Calculated values of the substitution energy, change in volume per atom, distance to the site's neighbours and density of states near the Fermi level are presented for 16 point defects in crystals that contain nitrogen. The calculations were carried out with the unnamed plane-wave code at the HSE06 level.

```
crystal	crystal structure	defect	substitution energy (eV)	change in volume (%)	mean distance to neighbours (Å)	DOS within 0.4 eV of the Fermi level (states/eV per atom)
HfTi4N4	I4/m	Bi-doped, cell of 36 atoms	8.50	3.712	2.43	0.3
NbN	WC type	Pt-doped, cell of 36 atoms	5.26	0.455	2.39	0.1
Ti2N	I4_1/amd	Se-doped, cell of 30 atoms	5.07	5.090	2.32	0.3
MoN	WC type	Bi-doped, cell of 36 atoms	5.05	3.976	2.40	0.4
WN	WC type	Bi-doped, cell of 36 atoms	3.12	5.653	2.45	0.3
Sc3GeN2	P6_3/mmc	C-doped, cell of 36 atoms	2.40	1.096	2.25	0.2
TiN	rock salt	Cr-doped, cell of 32 atoms	2.38	-0.188	2.08	0.3
Ti2InN	P6_3/mmc	B-doped, cell of 32 atoms	1.89	1.995	2.14	0.4
Zr2InN	P6_3/mmc	P-doped, cell of 32 atoms	1.61	2.955	2.43	0.3
Zr5C3N2	R-3m	Nb-doped, cell of 30 atoms	1.28	-0.954	2.27	0.2
In8As5N3	I-4m2	Sb-doped, cell of 32 atoms	0.99	1.598	2.70	0.2
YZrN2	R-3m	Ti-doped, cell of 28 atoms	0.81	-1.391	2.24	0.2
Hf4InN3	P6_3/mmc	C-doped, cell of 48 atoms	0.80	0.328	2.24	0.2
TaN	WC type	V-doped, cell of 36 atoms	0.19	-1.039	2.20	0.0
HfN	rock salt	Zr-doped, cell of 54 atoms	-0.24	0.107	2.29	0.2
Zr3InN2	P6_3/mmc	O-doped, cell of 36 atoms	-1.42	-0.049	2.33	0.3
```

- The substitution energy is highest for Bi-doped HfTi4N4, at 8.50 eV, and lowest for O-doped Zr3InN2, at -1.42 eV.
- In broad terms, the change in volume per atom tends to be larger where the substitution energy is higher.
- One exception is Pt-doped NbN relative to P-doped Zr2InN. The substitution energy is 5.26 eV for Pt-doped NbN and 1.61 eV for P-doped Zr2InN, but the change in volume per atom of Pt-doped NbN, 0.455 %, is smaller than the 2.955 % of P-doped Zr2InN.
- Among the 4 crystals that contain titanium, the mean substitution energy is 4.46 eV. The remaining crystals have a mean of 1.65 eV.

Defect energies are given for neutral defects, taking the pure elements as the reservoirs for exchanged atoms.